## Films that contain nitrogen, calculated mean nearest-neighbour distance, minimum direct gap and surface energy

Below are 10 films that contain nitrogen with their mean nearest-neighbour distance, minimum direct gap and surface energy. Each value was computed in Quantum ESPRESSO at the PBEsol level.

```
crystal,crystal structure,film,mean nearest-neighbour distance (Å),minimum direct gap (eV),surface energy (J/m²)
BN(110),zinc blende,10.2 Å,1.52,3.0,3.197
Sc3AlN4(010),C2/m,4.6 Å,2.01,0.4,3.081
MgGeN2(100),Pna2_1,5.5 Å,1.83,1.6,1.638
MgSiN2(11-20),R3m,4.6 Å,1.76,1.4,1.428
GaIn3N4(010),Cm,6.9 Å,2.00,0.8,1.421
AlIn3N4(11-20),P3m1,3.4 Å,1.95,1.4,1.214
ScAlN2(110),P4/mmm,6.4 Å,2.06,1.3,1.210
YSc2N3(110),I4/mmm,4.6 Å,2.15,0.3,1.116
Sc2InN3(100),C2/m,13.6 Å,2.22,0.9,1.063
Y2Sc2InN5(110),I4mm,4.7 Å,2.19,0.6,1.012
```

A higher surface energy usually goes with a smaller mean nearest-neighbour distance in this table. Compare Sc3AlN4(010) and MgSiN2(11-20). Sc3AlN4(010) has the higher surface energy, 3.081 J/m² against 1.428 J/m². Its mean nearest-neighbour distance, 2.01 Å, is still larger than the 1.76 Å of MgSiN2(11-20). The surface energy is highest for BN(110) and lowest for Y2Sc2InN5(110). The two values are 3.197 J/m² and 1.012 J/m². Among the 4 crystals that contain indium, the mean surface energy is 1.177 J/m². Among the others it is 1.945 J/m².